### Formation energy and volume per atom computed for crystals of the Cu3Au type

The table below lists the formation energy and volume per atom of 10 crystals of the Cu3Au type, calculated with revPBE in SIESTA 5.4.2.

```
crystal	formation energy (eV/atom)	volume per atom (Å³)
CaPb3	-0.338	32.2
Pd3Ir	0.156	15.2
LaPb3	-0.408	32.4
PdIr3	0.195	14.8
LuMg3	-0.017	25.0
Al3In	0.176	19.4
CaSn3	-0.356	28.5
CaTl3	-0.215	31.0
CaBi3	-0.389	32.8
Sr3Ca	0.005	48.6
```

The volume per atom is largest for Sr3Ca (48.6 Å³) and smallest for PdIr3 (14.8 Å³). In general, a larger volume per atom is accompanied by a lower formation energy.

One departure from the trend involves Sr3Ca and CaSn3: Sr3Ca has the larger volume per atom of the two (48.6 Å³ versus 28.5 Å³) but the higher formation energy (0.005 eV/atom versus −0.356 eV/atom). The 5 crystals that contain calcium have a mean volume per atom of 34.6 Å³, compared with 21.4 Å³ for the remainder. revPBE usually gives volumes slightly larger than measured, and hence densities that are slightly too low.